**Crystals that contain barium, computed Young's modulus, density and Poisson's ratio**

The table below lists the Young's modulus, density and Poisson's ratio of 10 crystals that contain barium, calculated with PET-OMAD-S in UPET.

| crystal | structure | Young's modulus (GPa) | density (g/cm³) | Poisson's ratio |
|---|---|---|---|---|
| Ba2ZnWO6 | Fm-3m | 153.01 | 7.76 | 0.311 |
| BaAlSi | P-6m2 | 84.92 | 3.96 | 0.196 |
| BaMgAl3 | I-4m2 | 77.12 | 3.29 | 0.216 |
| BaAl2Ga2 | Cmm2 | 67.99 | 4.94 | 0.275 |
| BaZrSe3 | Pnma | 65.72 | 5.81 | 0.264 |
| Ba3PbO | Pm-3m | 59.40 | 6.59 | 0.240 |
| BaBi3 | Cu3Au type | 53.37 | 9.80 | 0.303 |
| Ba2SrHg3 | P-3m1 | 37.78 | 8.10 | 0.272 |
| Ba3Zn2Cd | P-3m1 | 35.46 | 5.44 | 0.243 |
| Ba3Sr | Fm-3m | 13.30 | 3.69 | 0.254 |

On the whole, the density is higher where the Poisson's ratio is higher, though the tendency is not strict. Comparing BaAl2Ga2 with Ba3PbO gives a counterexample. The Poisson's ratio is higher for BaAl2Ga2 (0.275 against 0.240), while the density is lower (4.94 g/cm³ against 6.59 g/cm³). Of the crystals in the table, 3 contain aluminium. Their mean Poisson's ratio is 0.229, while that of the other crystals is 0.270. Ba2ZnWO6 shows the highest Poisson's ratio, 0.311, whereas BaAlSi shows the lowest, 0.196. With values of 0.275 and 0.272, BaAl2Ga2 and Ba2SrHg3 hardly differ in Poisson's ratio. Their density, however, is 4.94 g/cm³ and 8.10 g/cm³ respectively.